**Computed minimum direct gaps across crystals of space group C2/m**

Calculated minimum direct gaps for 11 crystals of space group C2/m (G0W0@PBEsol, VASP). Geometries: taken from a prior relaxation with PBEsol. Unlike the other columns, the mean atomic mass follows from the formula alone.

```
crystal   mean atomic mass (u)  minimum direct gap (eV)
Cu7AgO4                  51.39                      1.1
YScAl2N4                 30.48                      2.8
Li2YBiS4                 55.00                      3.3
V2CdO6                   34.48                      3.8
Mg2As2O7                 28.22                      5.9
Ta2ZnO6                  58.14                      5.9
Ga2Si2O7                 27.96                      6.0
Zn3CdF8                  38.38                      6.5
Si3GeO8                  23.74                      6.6
Li4BrCl3                 26.75                      8.0
Be3CdF8                  24.29                      9.0
```

There is a general tendency here for a larger minimum direct gap to go with a lower mean atomic mass. The trend fails for Ta2ZnO6 and YScAl2N4. Although the minimum direct gap of Ta2ZnO6 is larger (5.9 eV, against 2.8 eV), its mean atomic mass is higher, at 58.14 u against 30.48 u. The largest minimum direct gap in the table is that of Be3CdF8 (9.0 eV), the smallest that of Cu7AgO4 (1.1 eV).